This table gives mean nearest-neighbour distance, density and formation energy for 13 crystals of two elements. The values are not measured. They were calculated with PET-OMat-S, using UPET. The mean atomic mass follows from the chemical formula alone, so it is not a calculated result.

\begin{tabular}{lrrrrr}
\hline
crystal & structure & mean nearest-neighbour distance (Å) & density (g/cm³) & formation energy (eV/atom) & mean atomic mass (u) \\
\hline
CoRu & Cmme & 2.486 & 10.30 & 0.387 & 80 \\
TaSi & P6\_3/mmc & 2.495 & 8.28 & 0.249 & 105 \\
WGe & WC type & 2.611 & 13.37 & 0.237 & 128 \\
GeSb & rock salt & 2.915 & 6.52 & 0.147 & 97 \\
PtRu3 & Pmm2 & 2.679 & 14.57 & 0.047 & 125 \\
MnNi2 & I4/mmm & 2.501 & 8.18 & -0.020 & 57 \\
Fe3Co & Immm & 2.459 & 8.15 & -0.036 & 57 \\
CdAs2 & Pna2\_1 & 2.520 & 5.06 & -0.062 & 87 \\
Al2Cu & I4/mmm & 2.637 & 4.49 & -0.104 & 39 \\
TiFe2 & P6\_3/mmc & 2.491 & 6.96 & -0.292 & 53 \\
BaTl2 & P6/mmm & 3.374 & 8.41 & -0.366 & 182 \\
Pt2Mo & Immm & 2.750 & 17.52 & -0.381 & 162 \\
Rb2As3 & Fmmm & 2.918 & 3.51 & -0.412 & 79 \\
\hline
\end{tabular}

The density is highest for Pt2Mo, at 17.52 g/cm³, and lowest for Rb2As3, at 3.51 g/cm³. The density and the mean atomic mass tend to rise together: a higher density usually goes with a higher mean atomic mass. MnNi2 and CdAs2 do not follow this tendency. MnNi2 has the higher density (8.18 g/cm³ against 5.06 g/cm³), but its mean atomic mass is lower (57 u against 87 u). Why is CdAs2 less dense than MnNi2? Its atoms take up more room, with a volume per atom of 28.66 Å³ compared with 11.67 Å³. Since density is the mean atomic mass divided by the volume per atom, this outweighs the heavier atoms of CdAs2. A further exception is PtRu3 compared with BaTl2. The density of PtRu3 is higher (14.57 g/cm³ versus 8.41 g/cm³), while its mean atomic mass is lower (125 u versus 182 u). A larger volume per atom accounts for the lower density of BaTl2. Each atom of BaTl2 occupies 35.92 Å³, while each atom of PtRu3 occupies 14.20 Å³. Density is mean atomic mass over volume per atom, so BaTl2 ends up less dense than PtRu3 despite its heavier atoms. Compare TaSi and BaTl2. Their densities are close, 8.28 g/cm³ against 8.41 g/cm³. Their mean atomic masses are not: 105 u against 182 u.